**Crystals that contain cadmium: density, volume per atom and formation energy**

I calculated the density, volume per atom and formation energy for 9 crystals that contain cadmium with r2SCAN, using the unnamed plane-wave code, and put the results in the table below.

| crystal | structure | density (g/cm³) | volume per atom (Å³) | formation energy (eV/atom) |
|---|---|---|---|---|
| Th8CdCu3 | P422 | 11.3 | 26.483 | -0.0715 |
| CdO | R3m | 6.5 | 16.288 | -1.1735 |
| ZnCd2Se3 | I2_12_12_1 | 6.1 | 23.815 | -0.6625 |
| YNbCd2O6 | Fm-3m | 5.9 | 14.037 | -2.1342 |
| Cd2Cu4Si2Te7Se | P1 | 5.7 | 27.628 | -0.1723 |
| Zn4Cd8Te4Se3S5 | P1 | 5.3 | 27.154 | -0.7079 |
| MgZn2Cd2Te5 | R3m | 5.2 | 32.252 | -0.6421 |
| MgZnCd2Te4 | Pm | 5.2 | 33.145 | -0.6754 |
| Zn2Cd2SeS3 | R3m | 4.7 | 23.212 | -0.8507 |

Broadly, the crystals with a higher formation energy are the ones with a larger volume per atom, though there are exceptions. One exception is Th8CdCu3 compared with MgZnCd2Te4: the formation energy of Th8CdCu3 is higher (-0.0715 eV/atom against -0.6754 eV/atom), but its volume per atom is smaller, at 26.483 Å³ against 33.145 Å³.

ZnCd2Se3 and Zn4Cd8Te4Se3S5 are another exception: ZnCd2Se3 has the higher formation energy (-0.6625 eV/atom against -0.7079 eV/atom), but its volume per atom is smaller (23.815 Å³ against 27.154 Å³). A similar formation energy doesn't mean a similar volume per atom here. ZnCd2Se3 and MgZnCd2Te4 have -0.6625 eV/atom and -0.6754 eV/atom, but 23.815 Å³ and 33.145 Å³.